Films with (111) faces compared by density of states near the Fermi level and work function

The table collects calculated density of states near the Fermi level and work function for 10 films with (111) faces. The method was PBE, and the program VASP. The geometries were not relaxed with the method used here but beforehand with PBEsol.

\begin{tabular}{lrrrr}
\hline
crystal & crystal structure & film & DOS within 0.2 eV of the Fermi level (states/eV per atom) & work function (eV) \\
\hline
Rb2SbCl6(111) & Fm-3m & 17.5 Å & 0.365 & 5.18 \\
FeNi3(111) & Cu3Au type & 8.1 Å & 0.826 & 5.05 \\
CuRu3(111) & Cu3Au type & 6.5 Å & 1.360 & 5.00 \\
NbCo3(111) & Cu3Au type & 12.4 Å & 1.355 & 4.86 \\
AlFe3(111) & Cu3Au type & 4.2 Å & 1.105 & 4.81 \\
MnNi3(111) & Cu3Au type & 4.0 Å & 1.110 & 4.75 \\
NiMo3(111) & Cu3Au type & 4.4 Å & 1.103 & 4.52 \\
Al3Cu(111) & Cu3Au type & 6.7 Å & 0.406 & 4.11 \\
Nb5Cd9Pb6(111) & – & 12 Å, Pb at the surface & 0.621 & 3.85 \\
La3Mg(111) & Cu3Au type & 8.7 Å & 1.362 & 3.04 \\
\hline
\end{tabular}

The work function and the density of states near the Fermi level of these crystals do not appear to be related in any clear way. The density of states near the Fermi level ranges from 0.365 states/eV per atom for Rb2SbCl6(111) to 1.362 states/eV per atom for La3Mg(111).